### Calculated electron affinity, minimum direct gap and mean nearest-neighbour distance for films with (10-10) faces that contain bromine

This table records the calculated electron affinity, minimum direct gap and mean nearest-neighbour distance for 6 films with (10-10) faces that contain bromine. All calculations were done with r2SCAN in VASP.

| crystal | crystal structure | film | electron affinity (eV) | minimum direct gap (eV) | mean nearest-neighbour distance (Å) |
|---|---|---|---|---|---|
| Cs3BrCl2(10-10) | P-3m1 | 8.6 Å | 1.201 | 4.2 | 3.2896 |
| CsCaBr3(10-10) | P6_3/mmc | 13.4 Å | 1.453 | 4.9 | 3.0596 |
| CsCdBr3(10-10) | P6_3/mmc | 19.8 Å | 2.427 | 3.7 | 2.9872 |
| KAgBr2(10-10) | P-3m1 | 7.3 Å | 2.817 | 2.9 | 2.9253 |
| Cs2MgCdBr6(10-10) | P-3m1 | 6.6 Å | 1.897 | 4.2 | 2.8842 |
| Mg4PBr5(10-10) | P-62m | 20.4 Å | 2.939 | 2.9 | 2.5473 |

In this set, the mean nearest-neighbour distance was largest for Cs3BrCl2(10-10), with 3.2896 Å, and smallest for Mg4PBr5(10-10), with 2.5473 Å. A larger electron affinity tended to go with a smaller mean nearest-neighbour distance in this set. Against this tendency, CsCdBr3(10-10) had a larger electron affinity than Cs2MgCdBr6(10-10) (2.427 eV against 1.897 eV) but a mean nearest-neighbour distance that was larger (2.9872 Å against 2.8842 Å).